### Minimum optical phonon frequency, maximum zone-centre phonon frequency without LO shift and band gap of crystals of three elements, a worked exercise

The minimum optical phonon frequency, maximum zone-centre phonon frequency without LO shift and band gap of 7 crystals of three elements appear in the table that follows. They come from calculations with PBE+D3(BJ), carried out in VASP 6.6.1.

| crystal | min. optical phonon at Γ (cm⁻¹) | max. phonon at Γ, no LO shift (cm⁻¹) | band gap (eV) |
|---|---|---|---|
| HfBrN (R-3m) | 81.8 | 603 | 1.81 |
| Cs3HI2 (P4/mmm) | −51.5 | 516 | 3.01 |
| Al4As3P (Cm) | 73.8 | 420 | 1.40 |
| TiTaSe4 (P-6m2) | 31.8 | 313 | 0.00 |
| MgIn2Se4 (I-42d) | −30.9 | 285 | 1.09 |
| Zr2I3Br3 (Pm) | 43.2 | 237 | 0.00 |
| BiSbSe3 (R3m) | 48.8 | 194 | 0.00 |

As a general tendency, where the band gap is larger, the maximum zone-centre phonon frequency without LO shift is higher too. This does not hold for every pair. Although the band gap of Cs3HI2 (3.01 eV) is larger than that of HfBrN (1.81 eV), the maximum zone-centre phonon frequency without LO shift of Cs3HI2 is lower: 516 cm⁻¹ against 603 cm⁻¹. The 3 crystals that contain selenium have a mean band gap of 0.36 eV, while the others average 1.55 eV. With PBE+D3(BJ), the calculated band gaps are generally smaller than measured ones. Before going further, check the phonon frequencies in the table for negative values. By convention these denote imaginary frequencies, which show that the structure is not stable as it stands.